# Density of states near the Fermi level, surface energy and work function, computed for films with (111) faces

GPAW 26.7.0 calculations with LDA supplied the density of states near the Fermi level, surface energy and work function of the 12 films with (111) faces tabulated below.

| crystal | crystal structure | film | DOS within 0.2 eV of the Fermi level (states/eV per atom) | surface energy (J/m²) | work function (eV) |
|---|---|---|---|---|---|
| MnPt3(111) | Cu3Au type | 6.7 Å | 1.225 | 2.214 | 5.67 |
| Ni(111) | fcc | 5.9 Å | 1.854 | 2.538 | 5.49 |
| CoSi2(111) | fluorite | 12.2 Å | 0.510 | 1.786 | 5.18 |
| Ag3Hg(111) | Cu3Au type | 7.1 Å | 0.273 | 0.938 | 4.78 |
| Al2Ru(111) | antifluorite | 13.3 Å | 0.393 | 1.512 | 4.69 |
| NiSi2(111) | fluorite | 6.2 Å | 0.434 | 1.317 | 4.68 |
| Al3Co(111) | Cu3Au type | 6.5 Å | 0.637 | 1.065 | 4.54 |
| Al2Au(111) | antifluorite | 10.4 Å | 0.550 | 1.298 | 4.42 |
| Al(111) | fcc | 9.3 Å | 0.481 | 1.005 | 4.19 |
| Li3Sb(111) | Cu3Au type | 9.5 Å | 0.421 | 0.513 | 4.06 |
| In(111) | fcc | 10.7 Å | 0.393 | 0.438 | 4.03 |
| Nb(111) | bcc | 7.5 Å | 1.071 | 2.748 | 3.99 |

The surface energy and the density of states near the Fermi level mostly rise together in this table. Al2Ru(111) runs against this tendency: its surface energy of 1.512 J/m² is higher than that of Al(111) (1.005 J/m²), yet its density of states near the Fermi level, 0.393 states/eV per atom, is lower than the 0.481 states/eV per atom of Al(111). In the comparison of CoSi2(111) with Al3Co(111), too, the tendency does not hold. With 1.786 J/m², CoSi2(111) has the higher surface energy of the two (Al3Co(111): 1.065 J/m²), yet its density of states near the Fermi level of 0.510 states/eV per atom is lower than the 0.637 states/eV per atom found for Al3Co(111). In this set the density of states near the Fermi level is highest for Ni(111) (1.854 states/eV per atom) and lowest for Ag3Hg(111) (0.273 states/eV per atom).